## Data memo: density and volume per atom of crystals that contain bismuth

Calculations with PBE in VASP 6.6.1 gave the density and volume per atom shown below for 19 crystals that contain bismuth. The mean atomic mass is given for reference. It comes from the formula, not from the calculations.

| crystal | structure | density (g/cm³) | mean atomic mass (u) | volume per atom (Å³) |
|---|---|---|---|---|
| Ga4Bi3P | P-43m | 6.495 | 117.1 | 29.940 |
| Sc3Ge2BiTe4Se4 | Pmm2 | 5.507 | 94.0 | 28.331 |
| Rb2Bi3 | Fmmm | 5.941 | 159.6 | 44.602 |
| Cd2Bi2O7 | C2/m | 6.488 | 68.6 | 17.562 |
| Mg2BiCl | R3m | 4.366 | 73.3 | 27.862 |
| CsZr2BiO6 | P4/mmm | 6.950 | 62.0 | 14.821 |
| Na3Bi2PS6 | P-3m1 | 4.343 | 59.2 | 22.630 |
| Cs3Bi | Fm-3m | 4.682 | 151.9 | 53.885 |
| La2Y2Bi3Sb | P4/mmm | 7.388 | 150.5 | 33.836 |
| NaBi | P4/mmm | 6.623 | 116.0 | 29.079 |
| TaNbBi2 | Imm2 | 12.347 | 173.0 | 23.261 |
| Sc3BiTe4Se2 | Pm | 5.323 | 101.2 | 31.575 |
| AgBiO2 | P4mm | 8.872 | 87.2 | 16.322 |
| AlInBi2 | R3m | 6.341 | 139.9 | 36.645 |
| Sn2BiSb3Te8 | Pm | 6.624 | 130.9 | 32.812 |
| KBiO3 | R-3c | 6.369 | 59.2 | 15.440 |
| YBi2BrO4 | P4/mmm | 7.541 | 81.3 | 17.912 |
| Sc6AlBiN8 | Pmm2 | 5.392 | 38.6 | 11.890 |
| RbRu2BiO6 | P4/mmm | 7.835 | 59.3 | 12.560 |

Cs3Bi has the largest volume per atom in the table, 53.885 Å³, and Sc6AlBiN8 the smallest, 11.890 Å³. As a rule, the mean atomic mass is higher for the crystals whose volume per atom is larger.

The tendency does not hold for Sc3BiTe4Se2 and TaNbBi2. Although Sc3BiTe4Se2 has the larger volume per atom, 31.575 Å³ against 23.261 Å³, its mean atomic mass of 101.2 u is lower than the 173.0 u of TaNbBi2. Mean volume per atom: 15.770 Å³ for the 6 crystals that contain oxygen, 31.258 Å³ for the rest.